### Table of work function and density of states near the Fermi level for films with (110) faces

We calculate the work function and density of states near the Fermi level of 12 films with (110) faces with r2SCAN+SOC in the unnamed code, and the table below gives the results. All structures have already been relaxed with PBEsol, and we use them as they are.

| crystal | crystal structure | film | work function (eV) | DOS within 0.2 eV of the Fermi level (states/eV per atom) |
|---|---|---|---|---|
| GaPt(110) | – | 10 Å, Ga at the surface | 4.8 | 0.343 |
| W6Mo(110) | C2/m | 13.0 Å | 4.6 | 0.585 |
| Al2RhOs(110) | Heusler | 8.4 Å | 4.9 | 0.491 |
| Ti2CuAg(110) | P4mm | 6.7 Å | 4.3 | 1.021 |
| LaAg2(110) | Imma | 6.0 Å | 3.3 | 0.902 |
| In4CuAg(110) | Cmme | 9.4 Å | 4.1 | 0.397 |
| ZnPdRuPb(110) | P4mm | 11.4 Å | 4.4 | 0.533 |
| PtIrSiGe(110) | Pmc2_1 | 9.3 Å | 4.7 | 0.427 |
| WMoSi4(110) | Imma | 5.9 Å | 4.9 | 0.413 |
| Zr2CN(110) | P4/mmm | 13.8 Å | 2.9 | 0.243 |
| Au(110) | fcc | 10.1 Å | 5.0 | 0.317 |
| Mo6C5(110) | C2/m | 13.2 Å | 3.9 | 0.402 |

The work function does not follow the density of states near the Fermi level in any clear way in this set. Of all entries, Ti2CuAg(110) shows the highest density of states near the Fermi level (1.021 states/eV per atom) and Zr2CN(110) the lowest density of states near the Fermi level (0.243 states/eV per atom). Among the crystals that contain silver, 3 in all, the mean density of states near the Fermi level is 0.773 states/eV per atom. For the rest it is 0.417 states/eV per atom.